**Minimum direct gaps across crystals that contain phosphorus**

We ran HSE06 calculations in PySCF on 16 crystals that contain phosphorus, and what you see in the table are the resulting minimum direct gaps. We took the structures as relaxed with PBEsol and then ran the calculations on them. The mean atomic mass isn't something we calculated. It follows directly from the formula.

```
crystal     structure  mean atomic mass (u)  minimum direct gap (eV)
In4SbAsP2       P-4m2                    90                     0.42
In4As3P          Amm2                    89                     0.43
AlInSbP          P3m1                    74                     0.59
Al2In2SbP3         Pm                    62                     0.72
In2AsP          I-42d                    84                     0.72
Cd2PI            P3m1                    96                     0.77
Al3P2N           P3m1                    26                     0.87
AlIn3SbP3         R3m                    73                     0.95
KCdP           P4/nmm                    61                     1.32
AlInAsP          Pmm2                    62                     1.81
K4CuAgP2         C2/m                    49                     1.83
Ga4AsP3          Amm2                    56                     2.06
Al3InP4          Amm2                    40                     2.22
Al2AsP          P-4m2                    40                     2.22
Al4As3P         P-4m2                    45                     2.22
GaAlP2         Pmc2_1                    40                     2.37
```

Now compare mean atomic mass with minimum direct gap: crystals with a higher mean atomic mass mostly have a smaller minimum direct gap. Not every crystal fits, though. Ga4AsP3 has a mean atomic mass of 56 u against 26 u for Al3P2N, but its minimum direct gap, at 2.06 eV, is larger than the 0.87 eV of Al3P2N. Take the 4 crystals that contain antimony. Their mean minimum direct gap is 0.67 eV. For the remaining crystals it's 1.57 eV.